The table below lists the net spin moment per atom and density of states near the Fermi level of 7 films with (100) faces. All values were calculated with PBEsol in GPAW.

```
crystal,crystal structure,film,net moment per atom (μB),DOS within 0.2 eV of the Fermi level (states/eV per atom)
Mn2Sb(100),P4/nmm,3.9 Å,2.231,0.92
V2Ga4In(100),–,"9 Å, In at the surface",0.162,0.67
CaMnSn(100),P4/nmm,8.9 Å,1.137,0.84
FeNi3(100),I4/mmm,5.2 Å,1.248,1.20
RbZrFeAs2(100),I-4m2,4.2 Å,0.600,0.47
FeCoB2(100),Pmn2_1,4.5 Å,0.350,0.65
Mn2Cu3(100),C2/m,7.3 Å,1.463,0.82
```

The values of the density of states near the Fermi level span the interval between 0.47 states/eV per atom, found for RbZrFeAs2(100), and 1.20 states/eV per atom, found for FeNi3(100). The table shows a tendency for the density of states near the Fermi level to increase along with the net spin moment per atom, such that crystals with a larger net spin moment per atom mostly have a higher density of states near the Fermi level. One deviation concerns RbZrFeAs2(100) and V2Ga4In(100). The net spin moment per atom is larger for RbZrFeAs2(100), at 0.600 μB against 0.162 μB, but the density of states near the Fermi level of RbZrFeAs2(100), 0.47 states/eV per atom, is lower than that of V2Ga4In(100), 0.67 states/eV per atom.